## Volume per atom, density and band gap for a set of crystals that contain sodium

Below are 15 crystals that contain sodium with their volume per atom, density and band gap. Each value was calculated in CP2K 2026.2 with PBE+D3(BJ).

```
crystal	structure	volume per atom (Å³)	density (g/cm³)	band gap (eV)
NaLi7O4	P-43m	8.741	2.1	4.66
NaAlH4	I4_1/a	10.813	1.4	4.91
NaMgF3	cubic perovskite	12.091	2.9	6.03
Na3SbO4	I-43m	13.542	3.9	2.07
Na3N	P6/mmm	19.624	1.8	0.00
NaAgCl2	R-3m	21.528	3.9	2.46
Na2La2SeO3	Imm2	21.532	4.3	2.37
Na3SbS4	I-43m	22.225	3.0	1.60
Na2AgN	P4/mmm	23.109	3.0	0.00
NaIn	R-3m	26.435	4.3	0.00
Na2InSn	P6_3/mmc	28.486	4.1	0.00
NaPb3	Cu3Au type	28.784	9.3	0.00
NaSb	P6_3/mmc	35.891	3.3	0.00
KNa2SbBr6	P4/m	36.015	3.2	0.64
CsNa3	P4/mmm	50.448	1.7	0.00
```

Crystals with a larger band gap mostly have a smaller volume per atom. There are exceptions. KNa2SbBr6 is an exception. Its band gap is larger than that of Na3N (0.64 eV against 0.00 eV). Yet its volume per atom is larger: 36.015 Å³ against 19.624 Å³.